Listed here are the minimum direct gap and density of 11 crystals of 5 elements, as obtained from PBEsol calculations run in VASP.

| crystal | structure | minimum direct gap (eV) | density (g/cm³) |
|---|---|---|---|
| LuYScAlO6 | R3 | 4.464 | 6.09 |
| CsKScAgCl6 | P4/nmm | 3.107 | 3.32 |
| BaZrSnPbO6 | Pmm2 | 3.081 | 7.61 |
| SrZrTiPbO6 | F-43m | 2.493 | 6.77 |
| LaTiAlSnO6 | F-43m | 2.083 | 6.31 |
| CsKAgSbCl6 | P4/nmm | 2.014 | 3.51 |
| HfAlGaMoO8 | Cm | 1.934 | 5.64 |
| MgCdGePbO6 | R3 | 0.655 | 7.33 |
| ZnCdGePbO6 | R3 | 0.641 | 7.75 |
| Na2ZnSnSe3S | Cm | 0.582 | 4.18 |
| Ag2HgSiTe3S | Cm | 0.313 | 6.34 |

The highest density in the table belongs to ZnCdGePbO6, at 7.75 g/cm³. The lowest belongs to CsKScAgCl6, at 3.32 g/cm³. Sorting the crystals by minimum direct gap does not bring the density into any recognisable order. CsKScAgCl6 and BaZrSnPbO6 have nearly the same minimum direct gap (3.107 eV and 3.081 eV) but clearly different density (3.32 g/cm³ and 7.61 g/cm³). Averaged over the 7 crystals that contain oxygen, the density is 6.79 g/cm³. The remaining crystals give a mean of 4.34 g/cm³.